Computed net spin moments per atom for crystals that contain iron

For 9 crystals that contain iron, the net spin moments per atom were calculated with PBEsol, using SIESTA. The results are given in the following table. The atomic positions and cell shapes were taken from an earlier relaxation with LDA. The mean atomic mass given in the table was not a result of the calculations but followed directly from the chemical formula.

| crystal | structure | mean atomic mass (u) | net moment per atom (μB) |
|---|---|---|---|
| La2ScFeO6 | P4/mmm | 47.5 | 0.2 |
| Ba2FeCoO6 | Fm-3m | 48.5 | 0.6 |
| LaFeO3 | Imma | 48.6 | 0.6 |
| Fe3Ni5 | P2/m | 57.6 | 1.3 |
| Fe2Ni9Pt | P4/mmm | 69.6 | 0.9 |
| CrFeNi4Pt2 | Pmmm | 91.6 | 0.8 |
| Fe3Ni3Au2 | P2/m | 92.2 | 1.2 |
| Fe3Ni2Au3 | P2/m | 109.5 | 1.2 |
| Fe3NiAu4 | P2/m | 126.8 | 1.1 |

On the whole, the mean atomic mass increased with the net spin moment per atom, so that crystals with a larger net spin moment per atom mostly had a higher mean atomic mass. An exception to this tendency was Fe3Ni5: its net spin moment per atom was larger than that of Fe3NiAu4 (1.3 μB against 1.1 μB), yet its mean atomic mass was lower (57.6 u against 126.8 u). Of the crystals in the table, Fe3Ni5 had the largest net spin moment per atom, at 1.3 μB, and La2ScFeO6 the smallest, at 0.2 μB.